Crystals that contain oxygen: band gap and formation energy

For 9 crystals that contain oxygen, we calculated the band gap and formation energy with PBEsol, using GPAW 26.7.0. The results are collected in the table that follows. The mean atomic mass in the table is not a result of the calculations. It follows directly from the chemical formula.

| crystal | structure | band gap (eV) | formation energy (eV/atom) | mean atomic mass (u) |
|---|---|---|---|---|
| SnC3O8 | Cmmm | 0.0 | 0.1087 | 23.6 |
| ZrNb2SnO8 | Pmm2 | 0.0 | -2.5152 | 43.6 |
| ZrNbO4 | P2_1 | 0.0 | -3.0502 | 41.4 |
| WGe4PbO8 | P2/m | 0.0 | -1.2651 | 57.8 |
| SnPb3O | Pm-3m | 0.0 | -0.3191 | 151.3 |
| BaSrW2O6 | P4/mmm | 0.0 | -2.4586 | 68.9 |
| K2CuAuO4 | Amm2 | 0.5 | -0.8708 | 50.3 |
| NbInO4 | P-4m2 | 2.0 | -2.2227 | 45.3 |
| NbRhIr2O8 | Imm2 | 0.0 | -1.3460 | 59.0 |

Of all the crystals in the table, SnC3O8 has the highest formation energy, at 0.1087 eV/atom, and ZrNbO4 has the lowest, at -3.0502 eV/atom. In this table, the formation energy and the mean atomic mass show no clear relation to each other. The 4 crystals that contain niobium have a mean formation energy of -2.2835 eV/atom, while the rest average -0.9610 eV/atom.

As a rule, PBEsol underestimates band gaps compared with measurement. A calculation of this sort does not reveal whether all of these crystals can be synthesised. Several may exist only on paper.